The bulk modulus and band gap given below for 10 crystals that contain tin were obtained from r2SCAN calculations performed with the unnamed plane-wave code.

| crystal | structure | bulk modulus (GPa) | band gap (eV) |
|---|---|---|---|
| Si4Ge3Sn | Pm-3m | 84 | 0.0 |
| CuPd2Sn3 | R-3c | 109 | 0.0 |
| Ge3Sn2C | Imm2 | 71 | 0.0 |
| Lu5Sn3 | P6_3/mcm | 73 | 0.0 |
| Sc2FeGe2Sn4 | I4/mmm | 81 | 0.0 |
| Si2GeSn | Pmm2 | 73 | 0.3 |
| Zr4NiPd3Sn4 | P-43m | 129 | 0.4 |
| Cd2SnO4 | Pbam | 156 | 1.1 |
| Si7SnC8 | F-43m | 212 | 1.7 |
| Ba2TiSnO6 | Amm2 | 137 | 2.8 |

The 4 crystals that contain germanium have a mean band gap of 0.1 eV, compared with 1.0 eV for the remainder. Crystals with a higher bulk modulus generally also have a larger band gap, although the trend is not without exceptions. CuPd2Sn3 and Si2GeSn provide a counterexample. The bulk modulus of CuPd2Sn3 is higher (109 GPa against 73 GPa), but the band gap of CuPd2Sn3 is smaller (0.0 eV against 0.3 eV).